## Elastic constant C33, volume per atom, elastic constant C13 and minimum optical phonon frequency of crystals of space group P4/nmm

For 6 crystals of space group P4/nmm, the table gives the elastic constant C33, volume per atom, elastic constant C13 and minimum optical phonon frequency that PET-OMat-S calculations in UPET 0.3.1 yield.

| crystal | C33 (GPa) | volume per atom (Å³) | C13 (GPa) | min. optical phonon at Γ (cm⁻¹) |
|---|---|---|---|---|
| ZrTiSi | 248.05 | 17.695 | 78.1 | 130.96 |
| HfTiGe | 212.48 | 18.460 | 92.5 | 92.79 |
| LiAlGe | 69.81 | 18.415 | 17.9 | 72.57 |
| ThSb2 | 92.30 | 29.866 | 50.6 | 45.85 |
| NaScInHg | 56.21 | 23.278 | 39.6 | 38.46 |
| NaPbSb | 34.41 | 34.633 | 20.5 | 35.66 |

As a rule, the minimum optical phonon frequency is lower where the volume per atom is larger. The tendency does not hold for HfTiGe and LiAlGe. Although HfTiGe has a larger volume per atom (18.460 Å³ against 18.415 Å³), its minimum optical phonon frequency is higher than that of LiAlGe (92.79 cm⁻¹ against 72.57 cm⁻¹). Of all entries, NaPbSb has the largest volume per atom, at 34.633 Å³, and ZrTiSi the smallest volume per atom, at 17.695 Å³.